Work function and density of states near the Fermi level of films that contain phosphorus

Here are 12 films that contain phosphorus, each with its work function and density of states near the Fermi level. The numbers come from calculations with r2SCAN, run in GPAW. The atomic positions and cells come from an earlier relaxation with PBEsol.

```
crystal        crystal structure                    film  work function (eV)  DOS within 0.2 eV of the Fermi level (states/eV per atom)
YP(001)                rock salt                  22.4 Å                 4.1                                                       0.06
HfCu2P2(0001)              P-3m1                  18.2 Å                 4.4                                                       0.13
MoP2(100)                   C2/m                  14.7 Å                 4.7                                                       0.29
ScP(110)               rock salt                   9.3 Å                 4.4                                                       0.30
AlBPN(010)                    Cm                   4.6 Å                 4.4                                                       0.30
NbP(11-20)               WC type                  11.5 Å                 4.0                                                       0.43
ZrCuSiP(100)              P4/nmm                   7.1 Å                 4.7                                                       0.45
CrP2(100)                      –  7 Å, Cr at the surface                 4.7                                                       0.48
InP(001)               rock salt                  16.4 Å                 4.7                                                       0.51
Ta2AsP(100)                 Imm2                   5.0 Å                 4.8                                                       0.59
Nb2AsP(010)                 Imm2                   8.5 Å                 4.6                                                       0.64
Co2P(001)                   Pnma                  13.1 Å                 4.9                                                       1.13
```

Co2P(001) has the highest density of states near the Fermi level in the table. The lowest belongs to YP(001). The density of states near the Fermi level and the work function mostly move together. A higher density of states near the Fermi level usually comes with a larger work function. NbP(11-20) and HfCu2P2(0001) go against this tendency. NbP(11-20) has the higher density of states near the Fermi level, 0.43 states/eV per atom against 0.13 states/eV per atom. Yet its work function is smaller, 4.0 eV against 4.4 eV.